For 9 crystals of space group R-3m, the band gap and effective electron mass were calculated with GLLB-SC, using GPAW 26.7.0. The results are collected in the table that follows. Before these calculations, the structures were relaxed with a different method, r2SCAN. Mean atomic masses follow from the chemical formulas and are therefore not computed quantities.

```
crystal	band gap (eV)	mean atomic mass (u)	electron mass (mₑ)
Mg2NCl	4.915	24.52	0.30
InTlS2	1.429	95.83	0.27
YTlS2	2.818	89.35	0.96
ZnGeN2	1.810	41.51	0.35
ZnSiN2	3.954	30.37	0.45
HfZnN2	3.101	67.97	0.59
ZnCN2	3.566	26.35	0.68
K3Cu3As2	2.931	57.22	0.49
YCuO2	4.824	46.11	0.76
```

The largest band gap in the table belongs to Mg2NCl (4.915 eV), the smallest to InTlS2 (1.429 eV). The table points to an inverse tendency: the band gap mostly declines as the mean atomic mass grows.

The trend fails for HfZnN2 against ZnGeN2: HfZnN2 leads in mean atomic mass (67.97 u against 41.51 u), but its band gap is larger (3.101 eV against 1.810 eV). Replacing one element by its heavier neighbours in the same group does not move the band gap in a single direction: ZnCN2 3.566 eV, ZnSiN2 3.954 eV, ZnGeN2 1.810 eV.